The table lists effective electron mass and band gap for 10 crystals of four elements, calculated with PBE+D3(BJ) in GPAW 26.7.0. These calculations use structures previously relaxed with PBEsol. PBE+D3(BJ) usually gives band gaps below the measured values.

| crystal | structure | electron mass (mₑ) | band gap (eV) |
|---|---|---|---|
| Al4GaInSb6 | P3m1 | 0.1 | 0.3 |
| Al3GaBiSb3 | Pmm2 | 0.1 | 0.5 |
| Ag6AsPS8 | Pm | 0.2 | 0.6 |
| InAgGe2O6 | R-3 | 0.3 | 1.1 |
| AlGaIn2S6 | Cm | 0.5 | 1.1 |
| Al2Ga3InP6 | P-4m2 | 0.3 | 1.5 |
| In2SiGeO7 | Cm | 0.3 | 2.6 |
| Mg2GeH2O5 | Imm2 | 0.4 | 3.8 |
| KLi2AsO4 | I-42m | 0.6 | 4.3 |
| Li8SiGeO8 | Amm2 | 0.7 | 4.7 |

As a rule, though not without exceptions, a crystal with a larger band gap also has a larger effective electron mass. In2SiGeO7 and AlGaIn2S6 run against this: In2SiGeO7 has the larger band gap (2.6 eV against 1.1 eV), yet its effective electron mass is smaller, 0.3 mₑ against 0.5 mₑ. Li8SiGeO8 has the largest band gap (4.7 eV), Al4GaInSb6 the smallest (0.3 eV). Crystals that contain oxygen, 5 in all, show a mean band gap of 3.3 eV. For the others the mean is 0.8 eV.